Volume per atom, density and minimum direct gap across crystals of space group Amm2 that contain tellurium

For 11 crystals of space group Amm2 that contain tellurium the table gives volume per atom, density and minimum direct gap, each value calculated at the PBEsol level with VASP 6.6.1.

```
crystal       volume per atom (Å³)  density (g/cm³)  minimum direct gap (eV)
Zn3HgTe4                      29.5            6.379                     0.50
Mg4Te2SeS                     28.5            3.374                     1.71
CdPb3Te3Se                    31.5            7.885                     0.49
Zn3CdTe4                      29.5            5.763                     0.90
W3TeO12                       13.8            6.574                     1.37
Mg3CdTe4                      35.2            4.103                     1.71
Mg7HgTe2Se6                   28.2            4.054                     1.40
Mg7ZnTe2Se6                   27.3            3.673                     1.66
MgZnCd2Te4                    32.4            5.285                     0.96
Li4TeSeO8                     11.4            3.758                     2.52
Zn2Cd2Te2SeS                  27.1            5.533                     0.45
```

If you sort by density, the minimum direct gaps tend to drop as you go, so a higher density mostly goes with a smaller minimum direct gap. Compare W3TeO12 with Zn2Cd2Te2SeS. The density is higher for W3TeO12 (6.574 g/cm³ against 5.533 g/cm³), but the minimum direct gap of W3TeO12 is larger (1.37 eV against 0.45 eV). Of all the crystals here, the minimum direct gap is largest for Li4TeSeO8 (2.52 eV) and smallest for Zn2Cd2Te2SeS (0.45 eV).

Some of these crystals exist only on paper, and calculations of this kind don't show whether all of them can be made.